Crystals of space group C2: band gap and formation energy

For 16 crystals of space group C2, we worked out the band gap and formation energy. The method was PBEsol, and the program was Quantum ESPRESSO 7.5. The table shows the values. The column with the mean atomic mass needs no calculation. The formula is enough to find it.

| crystal | mean atomic mass (u) | band gap (eV) | formation energy (eV/atom) |
|---|---|---|---|
| MgHgSnSe2S2 | 80.8 | 1.20 | -0.55 |
| ScAlSi2O7 | 21.8 | 4.72 | -3.10 |
| AlGaP2O8 | 23.9 | 4.93 | -2.44 |
| ZrTi3Si4Ge4 | 53.1 | 0.00 | -0.58 |
| GaInCu2W4O16 | 54.3 | 0.75 | -1.86 |
| Si5Ge2C3 | 32.2 | 0.45 | 0.11 |
| Al3GaIn6P10 | 57.5 | 1.15 | -0.32 |
| Ge2SnO6 | 40.0 | 2.60 | -1.58 |
| Al2GaIn5Se8 | 83.1 | 0.00 | -0.52 |
| LiTaP3HO10 | 27.6 | 0.27 | -2.03 |
| In4N3F3 | 55.8 | 0.00 | -0.93 |
| Ga2Cu2SeS3 | 55.2 | 0.53 | -0.57 |
| Li6HS2I | 23.4 | 2.93 | -1.05 |
| Cd6TeSe3S2 | 91.9 | 0.51 | -0.54 |
| AgAsO2 | 53.7 | 2.27 | -0.77 |
| LaYSi2O7 | 36.0 | 4.77 | -3.29 |

- In the table, the formation energy ranges from -3.29 eV/atom for LaYSi2O7 to 0.11 eV/atom for Si5Ge2C3. So Si5Ge2C3 has the highest formation energy and LaYSi2O7 the lowest formation energy.
- The mean atomic mass and the formation energy tend to rise together. A crystal with a higher mean atomic mass usually has a higher formation energy too.
- Compare In4N3F3 with Si5Ge2C3. The mean atomic mass is higher for In4N3F3 (55.8 u) than for Si5Ge2C3 (32.2 u). But the formation energy of In4N3F3 (-0.93 eV/atom) is lower than that of Si5Ge2C3 (0.11 eV/atom).